Band gaps for a set of crystals of two elements: calculated values

Calculations with mBJ in VASP were carried out for 16 crystals of two elements. The table gives the resulting band gaps. All calculations were performed on structures that had been relaxed beforehand with PBE. The column for mean atomic mass is computed from the formula of each crystal and is independent of the method used.

\begin{tabular}{lrrr}
\hline
crystal & structure & band gap (eV) & mean atomic mass (u) \\
\hline
BN & zinc blende & 5.79 & 12 \\
MgO & Pm-3n & 5.40 & 20 \\
MgO & P6\_3/mmc & 5.51 & 20 \\
CaC2 & I4/mmm & 2.78 & 21 \\
TiO2 & Pbcn & 3.39 & 27 \\
GeO2 & Pbcn & 3.30 & 35 \\
Si3Ge & R3m & 1.18 & 39 \\
SiGe & Pnma & 0.94 & 50 \\
SrS & rock salt & 3.67 & 60 \\
Ta2O5 & Pmm2 & 3.36 & 63 \\
ZnSe & zinc blende & 2.65 & 72 \\
ZrSe2 & P4\_2/nmc & 0.91 & 83 \\
SrSe & rock salt & 3.17 & 83 \\
SrTe & rock salt & 2.45 & 108 \\
PbS & rock salt & 1.21 & 120 \\
PbTe & rock salt & 1.22 & 167 \\
\hline
\end{tabular}

The band gap ranges from 0.91 eV for ZrSe2 to 5.79 eV for BN. In general, the band gap is smaller where the mean atomic mass is higher, with some exceptions. One departure from the trend concerns SrSe and Si3Ge. With a mean atomic mass of 83 u, SrSe lies above Si3Ge at 39 u, but its band gap, 3.17 eV, is larger than that of Si3Ge, 1.18 eV. Descending one group of the periodic table gives the series SrS 3.67 eV, SrSe 3.17 eV, SrTe 2.45 eV. The band gap decreases steadily along it. The 5 crystals that contain oxygen have a mean band gap of 4.19 eV, compared with 2.36 eV for the remaining ones.